# Density, mean nearest-neighbour distance and maximum zone-centre phonon frequency without LO shift in a set of crystals of space group Pmmm that contain silicon

Below are the density, mean nearest-neighbour distance and maximum zone-centre phonon frequency without LO shift of 15 crystals of space group Pmmm that contain silicon. They were calculated with PET-OMat-S. The program was UPET 0.3.1. The mean atomic mass is fixed by the composition. It was not calculated.

```
crystal      mean atomic mass (u)  density (g/cm³)  mean nearest-neighbour distance (Å)  max. phonon at Γ, no LO shift (cm⁻¹)
Ti4Si3Ge                     43.5             4.81                               2.6213                                   366
ZrTi2NbSi4                   49.0             5.10                               2.6284                                   385
Ti2V2Si3Ge                   44.3             5.18                               2.5479                                   414
Ti2ZnSi                      47.3             5.25                               2.7425                                   325
ZrTi2MoSi4                   49.4             5.27                               2.5865                                   404
Ti3NbSi2Ge2                  54.7             5.75                               2.6229                                   357
HfTi2VSi4                    54.7             6.05                               2.5838                                   394
TiNbSiGe                     60.4             6.21                               2.6068                                   358
Ti2TaNbSi4                   60.2             6.48                               2.5789                                   384
Ti2TaRuSi4                   61.3             6.93                               2.5275                                   393
Hf2TiNbSi4                   76.3             7.65                               2.6275                                   364
LaYRu6Si4                    78.9             7.92                               2.5679                                   419
Ti2TaPtSi4                   73.0             8.07                               2.5422                                   384
Ta4Si3Ge                    110.1            11.31                               2.6030                                   380
Ta2ZnSi                     113.8            11.92                               2.8016                                   307
```

Crystals with a larger mean nearest-neighbour distance mostly have a lower maximum zone-centre phonon frequency without LO shift. Compare ZrTi2MoSi4 with Ti2TaPtSi4. The mean nearest-neighbour distance is larger for ZrTi2MoSi4 (2.5865 Å against 2.5422 Å). The maximum zone-centre phonon frequency without LO shift is higher for ZrTi2MoSi4 (404 cm⁻¹ against 384 cm⁻¹). This runs against the tendency. The largest mean nearest-neighbour distance belongs to Ta2ZnSi. The smallest mean nearest-neighbour distance belongs to Ti2TaRuSi4.